### Crystals that contain lead: Young's modulus, elastic constant C44 and Debye temperature

Listed here are 9 crystals that contain lead with their Young's modulus, elastic constant C44 and Debye temperature. All values were calculated with PBE in CP2K.

| crystal | structure | Young's modulus (GPa) | C44 (GPa) | elastic Debye temperature (K) |
|---|---|---|---|---|
| SiSn2Pb7 | R3m | 33.4 | 12 | 130.3 |
| CsInPb2F6 | R3 | 23.6 | 12 | 148.7 |
| SnPb3S4 | P4/mmm | 75.1 | 19 | 233.3 |
| LaPb3 | Cu3Au type | 50.0 | 25 | 144.8 |
| Ba6SnPbO2 | Fm-3m | 60.9 | 26 | 212.7 |
| CaPbF4 | R-3m | 71.7 | 35 | 291.6 |
| Pb3SeS2 | P-3m1 | 75.9 | 43 | 218.1 |
| Ge2PbSe3 | P-3m1 | 92.3 | 53 | 272.0 |
| Ge2PbC3 | P3m1 | 237.8 | 88 | 495.6 |

For Debye temperature, the extremes are Ge2PbC3 with 495.6 K and SiSn2Pb7 with 130.3 K. There is a tendency for the Young's modulus to be higher where the Debye temperature is higher. For CaPbF4 and Pb3SeS2, the tendency is reversed. Although CaPbF4 has the higher Debye temperature (291.6 K against 218.1 K), its Young's modulus of 71.7 GPa is lower than that of Pb3SeS2, 75.9 GPa.